Calculations with r2SCAN+rVV10, performed in VASP, provide the densities of states near the Fermi level of the 11 crystals of space group R3m gathered in the following table. Structural relaxation had been carried out beforehand with r2SCAN, and these structures were used without change. Note that the mean atomic mass is determined by the composition, not by the calculations.

| crystal | mean atomic mass (u) | DOS within 0.2 eV of the Fermi level (states/eV per atom) |
|---|---|---|
| NbVCO | 42.96 | 0.44 |
| Zr2Nb3C2N3 | 52.72 | 0.33 |
| AsP | 52.95 | 0.09 |
| MnCo3Ni | 58.09 | 0.70 |
| Co3NiRu | 67.31 | 1.00 |
| HfNbCN | 74.35 | 0.32 |
| HfMoCN | 75.11 | 0.37 |
| Ge5Sn2C | 76.57 | 0.07 |
| SiGe5Sn2 | 78.58 | 0.03 |
| SbAs | 98.34 | 0.07 |
| Ga2In2Sb3As | 101.16 | 0.06 |

The mean atomic mass and the density of states near the Fermi level broadly move in opposite directions: where the mean atomic mass is higher, the density of states near the Fermi level is usually lower. Among the departures from this tendency is Co3NiRu. Its mean atomic mass of 67.31 u exceeds the 52.72 u of Zr2Nb3C2N3, whereas its density of states near the Fermi level (1.00 states/eV per atom) is higher than the 0.33 states/eV per atom found for Zr2Nb3C2N3. Another exception is found in HfMoCN and AsP. Here HfMoCN has the higher mean atomic mass, 75.11 u against 52.95 u for AsP, while its density of states near the Fermi level of 0.37 states/eV per atom is higher than that of AsP, which is 0.09 states/eV per atom. The 3 crystals that contain arsenic have a mean density of states near the Fermi level of 0.07 states/eV per atom, compared with 0.41 states/eV per atom for the rest.